Surface energy and mean nearest-neighbour distance for a set of films with (001) faces that contain ruthenium

The data cover 17 films with (001) faces that contain ruthenium. For each one the table gives the surface energy and mean nearest-neighbour distance. We calculated them with PET-OMAD-S, using UPET.

| crystal | crystal structure | film | surface energy (J/m²) | mean nearest-neighbour distance (Å) |
|---|---|---|---|---|
| RhRu3(001) | Cmcm | 6.5 Å | 2.7 | 2.568 |
| Ru2SiGe(001) | P2_1 | 9.5 Å | 2.4 | 2.387 |
| RuSbS(001) | P2_1/c | 11.5 Å | 1.1 | 2.364 |
| RuGe(001) | P2_13 | 7.3 Å | 1.9 | 2.472 |
| PtRuSiGe(001) | P2_1 | 9.9 Å | 1.8 | 2.392 |
| TiRuSi(001) | Pnma | 10.9 Å | 2.4 | 2.417 |
| PdRuSi2(001) | P2_1 | 14.2 Å | 1.9 | 2.415 |
| Mg3Ru2(001) | P4_132 | 3.5 Å | 1.4 | 2.600 |
| RuTe2(001) | Pa-3 | 12.9 Å | 1.0 | 2.588 |
| Ru2Si(001) | Pnma | 14.8 Å | 2.5 | 2.421 |
| Ru(001) | fcc | 3.8 Å | 3.0 | 2.477 |
| RuS2(001) | Pnnm | 19.8 Å | 1.6 | 2.240 |
| RuP4(001) | P-1 | 18.5 Å | 1.6 | 2.213 |
| Ba2RuO4(001) | I4/mmm | 6.7 Å | 0.4 | 2.222 |
| In3Ru(001) | P4_2/mnm | 7.2 Å | 1.4 | 2.640 |
| GaRu2P(001) | P2_1 | 9.7 Å | 2.0 | 2.357 |
| CaRu4Sn6(001) | I-42m | 14.7 Å | 1.5 | 2.673 |

The surface energy is highest for Ru(001) and lowest for Ba2RuO4(001). The values are 3.0 J/m² and 0.4 J/m². In this table, the surface energy says little about the mean nearest-neighbour distance.